For 9 point defects in crystals that contain tantalum, I calculated the gap between filled and empty levels and maximum atomic spin moment with r2SCAN in the unnamed plane-wave code. The results are in the table below.

| crystal | crystal structure | defect | gap between filled and empty levels (eV) | max. spin moment of an atom (μB) |
|---|---|---|---|---|
| NaLiTaNbO6 | R3 | Nb-on-Na antisite, cell of 40 atoms | 0.445 | 0.9 |
| LiTaO3 | R3c | 25% Ga | 0.175 | 0.6 |
| Ta2O5 | Cmmm | 25% Pd | 0.146 | 0.3 |
| Ba4Ta2O9 | P6_3/m | Ti-doped, cell of 30 atoms | 0.046 | 0.2 |
| Ta2NiO6 | P4_2/mnm | Al-doped, cell of 36 atoms | 0.000 | 1.6 |
| Ta2VO6 | P4_2/mnm | Bi-doped, cell of 36 atoms | 0.000 | 2.0 |
| Ba2TaAlO6 | Fm-3m | Zn-doped, cell of 40 atoms | 0.000 | 0.1 |
| TaNbP2O10 | P4mm | O vacancy (site 3 of 4), cell of 27 atoms | 0.000 | 0.4 |
| Ba2TaBiO6 | R-3 | Ta-on-Ba antisite, cell of 40 atoms | 0.000 | 0.1 |

Averaged over the 3 crystals that contain barium, the maximum atomic spin moment is 0.1 μB. For the remaining crystals it is 1.0 μB. Across these crystals, the maximum atomic spin moment and the gap between filled and empty levels vary without any clear relation to each other.